# Crystals that contain oxygen: degree of spin polarisation near the Fermi level, density of states near the Fermi level and maximum atomic spin moment

Here are calculated degree of spin polarisation near the Fermi level, density of states near the Fermi level and maximum atomic spin moment for 6 crystals that contain oxygen. The calculations were done with PBE in GPAW. I took the mean atomic mass straight from the formula, not from the calculations.

| crystal | degree of spin polarisation (%) | DOS within 0.2 eV of the Fermi level (states/eV per atom) | mean atomic mass (u) | max. spin moment of an atom (μB) |
|---|---|---|---|---|
| Mn2BiSbO6 (Cm) | 100.00 | 0.139 | 54 | 3.7 |
| Ca2ZrFeO6 (Fm-3m) | 100.00 | 0.348 | 32 | 1.7 |
| Ba2CdOsO6 (Fm-3m) | 98.32 | 0.497 | 67 | 1.3 |
| TaRuPb2O6 (Fm-3m) | 80.71 | 0.337 | 79 | 0.8 |
| MnO (rock salt) | 41.61 | 0.467 | 35 | 4.2 |
| LaMnSbO (P4/nmm) | 7.11 | 0.648 | 83 | 3.3 |

Crystals with a higher degree of spin polarisation near the Fermi level mostly have a lower density of states near the Fermi level, though not in every case. One exception is Ca2ZrFeO6: its degree of spin polarisation near the Fermi level is higher than that of TaRuPb2O6 (100.00 % against 80.71 %), yet its density of states near the Fermi level is higher (0.348 states/eV per atom against 0.337 states/eV per atom).

With almost equal degrees of spin polarisation near the Fermi level, 100.00 % for Mn2BiSbO6 and 98.32 % for Ba2CdOsO6, the two still differ clearly in density of states near the Fermi level: 0.139 states/eV per atom against 0.497 states/eV per atom. The highest density of states near the Fermi level in the table belongs to LaMnSbO (0.648 states/eV per atom), the lowest to Mn2BiSbO6 (0.139 states/eV per atom).